## Crystals that contain aluminium: Fermi velocity and density of states near the Fermi level

Listed below are 12 crystals that contain aluminium with their Fermi velocity and density of states near the Fermi level, as obtained from PBEsol calculations in Quantum ESPRESSO. The calculations used structures previously relaxed with PBE. The mean atomic mass is not a calculated result. It follows from the chemical formula.

```
crystal      structure  mean atomic mass (u)  mean Fermi velocity (×10⁵ m/s)  DOS within 0.2 eV of the Fermi level (states/eV per atom)
TiAl2             Immm                 33.94                           3.175                                                       0.99
Al3Ni           I4/mmm                 34.91                           6.888                                                       0.50
Al2Co           I4/mmm                 37.63                           3.185                                                       0.49
Al2Cu             Immm                 39.17                          10.805                                                       0.35
TiAl2Ni         I4/mmm                 40.13                           2.043                                                       1.04
AlGaAsN            R3m                 46.41                           4.902                                                       0.14
Al2NiRu         P4/mmm                 53.43                           5.273                                                       0.35
Al2Pd     antifluorite                 53.46                          10.550                                                       0.39
TaAlSiC            R3m                 62.01                           6.312                                                       0.27
TaAlCoNi          P4mm                 81.39                           3.562                                                       0.67
NbAlAgRu         F-43m                 82.21                           2.455                                                       1.02
Al2Au     antifluorite                 83.64                          10.940                                                       0.30
```

Crystals with a higher Fermi velocity tend to have a lower density of states near the Fermi level. Against the trend, Al2Pd, although its Fermi velocity (10.550 ×10⁵ m/s) is higher than that of AlGaAsN (4.902 ×10⁵ m/s), has a density of states near the Fermi level of 0.39 states/eV per atom, which is higher than the 0.14 states/eV per atom of AlGaAsN. Of all entries, Al2Au has the highest Fermi velocity, 10.940 ×10⁵ m/s, and TiAl2Ni the lowest Fermi velocity, 2.043 ×10⁵ m/s.